## Computed values of mean nearest-neighbour distance and longitudinal speed of sound in crystals of space group P2_1

The table lists mean nearest-neighbour distance and longitudinal speed of sound for 10 crystals of space group P2_1. All values were calculated with PET-OMAD-S in UPET 0.3.1.

\begin{tabular}{lrr}
\hline
crystal & mean nearest-neighbour distance (Å) & longitudinal speed of sound (km/s) \\
\hline
GaInSeS & 2.47 & 3.22 \\
HfSnS4 & 2.50 & 4.66 \\
TiPtSiGe & 2.52 & 4.77 \\
IrMoGe2 & 2.49 & 4.81 \\
Cu3PS4 & 2.15 & 5.08 \\
Re2SiGe & 2.43 & 5.12 \\
Ru2SiGe & 2.41 & 5.64 \\
Zn3MoN4 & 1.87 & 5.66 \\
GaRu2P & 2.33 & 5.67 \\
Mg2SiGeN4 & 1.85 & 8.64 \\
\hline
\end{tabular}

For Mg2SiGeN4, the longitudinal speed of sound is 8.64 km/s. No other crystal in the table reaches this value. At the other end, GaInSeS has the lowest longitudinal speed of sound, 3.22 km/s. Sorting by mean nearest-neighbour distance gives a rough picture of the longitudinal speed of sound. Crystals with a larger mean nearest-neighbour distance mostly have a lower longitudinal speed of sound. TiPtSiGe and GaInSeS are an example of an exception. Although the mean nearest-neighbour distance of TiPtSiGe is larger, at 2.52 Å against 2.47 Å, its longitudinal speed of sound is higher, at 4.77 km/s against 3.22 km/s. A further exception concerns Ru2SiGe and Cu3PS4. Of the two, Ru2SiGe has the larger mean nearest-neighbour distance: 2.41 Å compared with 2.15 Å. Yet the longitudinal speed of sound of Ru2SiGe is higher than that of Cu3PS4: 5.64 km/s compared with 5.08 km/s.

Calculations of this kind do not establish that a crystal can be made. Some of the crystals here exist only on paper.